### Change in volume per atom, substitution energy, maximum atomic spin moment and gap between filled and empty levels of point defects in crystals that contain oxygen

We calculate the change in volume per atom, substitution energy, maximum atomic spin moment and gap between filled and empty levels of 11 point defects in crystals that contain oxygen with r2SCAN, running the unnamed code, and collect the results in this table.

```
crystal   crystal structure                      defect  change in volume (%)  substitution energy (eV)  max. spin moment of an atom (μB)  gap between filled and empty levels (eV)
TiO2                   Pnma  As-doped, cell of 24 atoms                 6.159                     7.157                              0.42                                      0.00
HfSiN2O                P2_1  Bi-doped, cell of 30 atoms                 4.658                     7.034                              0.27                                      0.61
ZnAl2O4              spinel  As-doped, cell of 28 atoms                 3.572                     5.393                              0.28                                      1.06
CrBO3                  R-3c  Sn-doped, cell of 40 atoms                 3.424                     3.484                              2.62                                      0.00
BiFeO3                  R3c  Au-doped, cell of 40 atoms                 2.048                     5.229                              3.88                                      1.23
MgSnO3                  R-3  Cu-doped, cell of 40 atoms                 0.027                     5.454                              0.69                                      0.00
CrFeO3                  R-3  Ni-doped, cell of 40 atoms                −0.592                     1.461                              3.77                                      0.00
Ag3SeNO3                R3c  Sn-doped, cell of 32 atoms                −0.609                    −0.094                              0.26                                      0.00
Ba4Ta2O9             P6_3/m  Mo-doped, cell of 30 atoms                −0.724                     3.979                              0.41                                      0.54
SrSnO3                 Imma  Fe-doped, cell of 30 atoms                −2.106                     1.914                              3.43                                      0.00
PbO2                   Pbcn  Ga-doped, cell of 24 atoms                −2.856                    −0.585                              0.48                                      0.00
```

- The substitution energy and the change in volume per atom tend to rise together: a higher substitution energy usually comes with a larger change in volume per atom.
- Cu-doped MgSnO3 and Sn-doped CrBO3 run against this tendency: Cu-doped MgSnO3 has the higher substitution energy (5.454 eV against 3.484 eV), yet its change in volume per atom is smaller (0.027 % against 3.424 %).
- At 6.159 %, the change in volume per atom of As-doped TiO2 is the largest in the table. Ga-doped PbO2 sits at the other end with −2.856 %.

The defects are neutral, and their energies refer to atoms exchanged with the pure elements.